We run UPET with PET-OMAD-S on 14 films with (11-20) faces that contain arsenic and report their calculated mean nearest-neighbour distance and surface energy in the table.

| crystal | crystal structure | film | mean nearest-neighbour distance (Å) | surface energy (J/m²) |
|---|---|---|---|---|
| MgCdAsCl(11-20) | P3m1 | 6.6 Å | 2.486 | 0.278 |
| GaAuAsP(11-20) | R3m | 7.8 Å | 2.354 | 0.525 |
| GaInAsN(11-20) | P3m1 | 7.6 Å | 2.075 | 0.535 |
| AlGa2InAs4(11-20) | R3m | 6.2 Å | 2.469 | 0.633 |
| AlGa4As5(11-20) | R3m | 8.0 Å | 2.439 | 0.666 |
| GaAlAs2(11-20) | R3m | 8.1 Å | 2.439 | 0.707 |
| In3SbAs2(11-20) | P3m1 | 8.8 Å | 2.660 | 0.445 |
| Al2Ga3As5(11-20) | R3m | 8.1 Å | 2.438 | 0.691 |
| Al2B3As5(11-20) | R3m | 5.4 Å | 2.067 | 0.751 |
| Ga2InSbAs2(11-20) | P3m1 | 8.4 Å | 2.509 | 0.505 |
| In3Sb2As(11-20) | P3m1 | 9.0 Å | 2.724 | 0.413 |
| CuSiAsS(11-20) | R3m | 7.5 Å | 2.217 | 0.587 |
| Al5SbAs4(11-20) | R3m | 8.2 Å | 2.463 | 0.692 |
| MgSnAs2(11-20) | R3m | 8.7 Å | 2.560 | 0.507 |

At 0.751 J/m², the surface energy of Al2B3As5(11-20) exceeds that of every other crystal here, and at 0.278 J/m², the surface energy of MgCdAsCl(11-20) falls below all the rest. Crystals with a higher surface energy mostly have a smaller mean nearest-neighbour distance.

Al5SbAs4(11-20) and GaInAsN(11-20) run against this tendency: Al5SbAs4(11-20) has the higher surface energy of the two (0.692 J/m² against 0.535 J/m²), yet its mean nearest-neighbour distance, 2.463 Å, is larger than that of GaInAsN(11-20), 2.075 Å. Splitting the table, we find a mean surface energy of 0.690 J/m² for the 6 crystals that contain aluminium and of 0.474 J/m² for all others.